**Point defects in crystals that contain zinc compared by maximum atomic spin moment, outward shift of the neighbours, gap between filled and empty levels and defect formation energy**

The table lists the maximum atomic spin moment, outward shift of the neighbours, gap between filled and empty levels and defect formation energy of 10 point defects in crystals that contain zinc, calculated with PBE in VASP 6.6.1.

```
crystal,crystal structure,defect,max. spin moment of an atom (μB),mean outward shift of neighbours (Å),gap between filled and empty levels (eV),defect formation energy (eV)
Mg3Zn2CdO6,P3m1,"Mg vacancy (site 3 of 3), cell of 35 atoms",0.28,0.31,0.0,8.041
MgZn2O3,P3m1,"Zn vacancy (site 2 of 2), +0.75% biaxial strain in the (0001) plane, cell of 23 atoms",0.37,0.20,0.0,5.418
Mg2ZnCdO4,P3m1,"Zn vacancy, cell of 31 atoms",0.36,0.19,0.0,5.489
ZnSnN2,R3m,"Zn vacancy, cell of 27 atoms",0.32,0.19,0.0,4.211
MgZnO2,R-3m,"Mg vacancy, cell of 27 atoms",0.16,0.19,0.0,7.003
ZnCr2O4,I4_1/amd,"Cr vacancy, cell of 27 atoms",2.71,0.18,0.0,4.188
Mg5ZnO6,C2/m,"Mg vacancy (site 2 of 3), cell of 35 atoms",0.25,0.14,0.0,7.493
Mg3ZnO4,Pm-3m,"Zn vacancy, cell of 31 atoms",0.13,0.14,0.0,3.674
Zn2GeSnO6,R3,"Zn-on-Ge antisite, cell of 40 atoms",0.14,0.12,0.0,3.935
MgZn2CdO4,P3m1,"O vacancy (site 3 of 8), cell of 47 atoms",0.00,-0.17,0.0,3.826
```

Where the defect formation energy is higher, the outward shift of the neighbours is mostly larger as well. Compare the Mg vacancy in Mg5ZnO6 and the Zn vacancy in ZnSnN2: the defect formation energy is 7.493 eV against 4.211 eV, the outward shift of the neighbours 0.14 Å against 0.19 Å, so the Mg vacancy in Mg5ZnO6 combines a higher defect formation energy with an outward shift of the neighbours that is smaller. The outward shift of the neighbours ranges from -0.17 Å for the O vacancy in MgZn2CdO4 to 0.31 Å for the Mg vacancy in Mg3Zn2CdO6.

Each defect is neutral, and its energy assumes that atoms are exchanged with the pure elements.